The values in this table are calculated volume per atom, density and elastic constant C11 for 13 crystals of space group P-3m1, obtained with PET-MAD-S 1.6 as implemented in UPET 0.3.1.

| crystal | volume per atom (Å³) | density (g/cm³) | C11 (GPa) |
|---|---|---|---|
| Si2Sn | 24.795 | 3.9 | 118.58 |
| Ti3CN2 | 9.788 | 5.2 | 465.76 |
| Hf2TaC3 | 11.975 | 13.3 | 445.47 |
| V3WP4 | 13.545 | 7.1 | 291.15 |
| Y2GaInSe6 | 28.904 | 4.8 | 26.95 |
| In6Au2Sn | 25.700 | 8.6 | 66.97 |
| GeSn2Te2Se | 28.797 | 6.2 | 77.63 |
| La2CdPd4Pb | 22.152 | 9.6 | 120.56 |
| Ba2ZrHfSe6 | 28.690 | 5.9 | 74.16 |
| InAuPd2 | 17.262 | 12.6 | 136.27 |
| NbMo2 | 16.463 | 9.6 | 259.97 |
| Ba2ZrHfTe6 | 34.672 | 6.3 | 55.71 |
| Ba2ZrHfS6 | 25.606 | 4.8 | 78.44 |

Across the table, the volume per atom tends to be smaller in crystals whose elastic constant C11 is higher. GeSn2Te2Se and In6Au2Sn go against this tendency. The elastic constant C11 of GeSn2Te2Se is higher (77.63 GPa against 66.97 GPa), yet its volume per atom is larger: 28.797 Å³ against 25.700 Å³.